## Table of maximum gap near the Fermi level, change in volume per atom and distance to the site's neighbours for point defects in crystals that contain magnesium

For 12 point defects in crystals that contain magnesium we computed the maximum gap near the Fermi level, change in volume per atom and distance to the site's neighbours with PBE in the unnamed plane-wave code, and the results are collected in the table.

```
crystal      crystal structure                                                               defect  max. gap near the Fermi level (eV)  change in volume (%)  mean distance to neighbours (Å)
LiMgP                    P-62m                                                             16.7% Te                               0.346                 6.910                             2.90
MgZn2CdO4                 Amm2                                                             12.5% Ag                               0.391                -0.207                             2.24
MgZn3Cd2O6                  C2                                                             12.5% Sb                               0.723                 0.956                             2.14
MgZnCd2S2O2               Amm2                                           Cl-doped, cell of 32 atoms                               1.107                 2.267                             2.45
MgGeP2                  Pna2_1                                           Ga-doped, cell of 32 atoms                               1.330                 0.071                             2.38
Mg2ZnCdO4                 Amm2                                           Bi-doped, cell of 32 atoms                               1.724                 1.648                             2.25
MgZnO2                    Cmmm  Ga-doped, +1.6% biaxial strain in the (001) plane, cell of 32 atoms                               1.809                 0.487                             1.91
Mg4CdO5                   I4/m                                            B-doped, cell of 40 atoms                               1.833                -0.038                             2.03
Mg4ZnO5                   R-3m                                           In-doped, cell of 40 atoms                               2.699                 3.068                             2.25
Mg2As2O7                  C2/m                                            P-doped, cell of 33 atoms                               3.380                -2.123                             1.56
Mg2SiGeO6                   R3                                           In-doped, cell of 40 atoms                               3.668                 4.410                             2.13
MgAl2O4                   Imma                                           Si-doped, cell of 28 atoms                               3.877                 0.962                             1.86
```

Sorted from the largest maximum gap near the Fermi level to the smallest maximum gap near the Fermi level, the list starts with Si-doped MgAl2O4 at 3.877 eV and ends with LiMgP with 16.7% Te at 0.346 eV. Most crystals with a larger maximum gap near the Fermi level show a smaller distance to the site's neighbours, but this holds as a tendency rather than a rule. An example that breaks the trend is Ga-doped MgGeP2, which has a larger maximum gap near the Fermi level than MgZn2CdO4 with 12.5% Ag (1.330 eV and 0.391 eV) but a distance to the site's neighbours that is larger (2.38 Å and 2.24 Å). The mean maximum gap near the Fermi level is 1.156 eV among the 5 crystals that contain cadmium and 2.444 eV among the rest.